Below you will find 15 crystals of space group P3m1 that contain sulfur, together with their net spin moments per atom. These numbers were calculated using SIESTA and vdW-DF-cx. Note for beginners: the structures were not relaxed with the same method. That step was done beforehand with PBE+D3(BJ). The mean atomic mass is included for comparison. It follows from the formula rather than from the calculations.

```
crystal,net moment per atom (μB),mean atomic mass (u)
ReWTeS3,0.00,99.0
Re2W2Se3S5,0.03,94.8
VReTeS3,0.10,76.8
VWSeS3,0.11,68.3
Zr2VSe3S3,0.12,62.9
Hf2VSe3S3,0.12,82.3
VSn2Se3S3,0.12,69.1
VWSe2S2,0.13,76.1
Zr3V2Se8S2,0.14,71.4
Hf3V2Se8S2,0.14,88.9
V2Sn3Se8S2,0.15,76.9
VSbS4,0.18,50.2
HfV4Se5S5,0.20,62.5
VSeS,0.25,54.0
V2TeSeS2,0.26,62.1
```

Broadly speaking, where the net spin moment per atom is larger, the mean atomic mass is lower. Not every pair follows this. The mean atomic mass of Hf3V2Se8S2 (88.9 u) is higher than that of VWSeS3 (68.3 u), even though Hf3V2Se8S2 has a larger net spin moment per atom, 0.14 μB against 0.11 μB.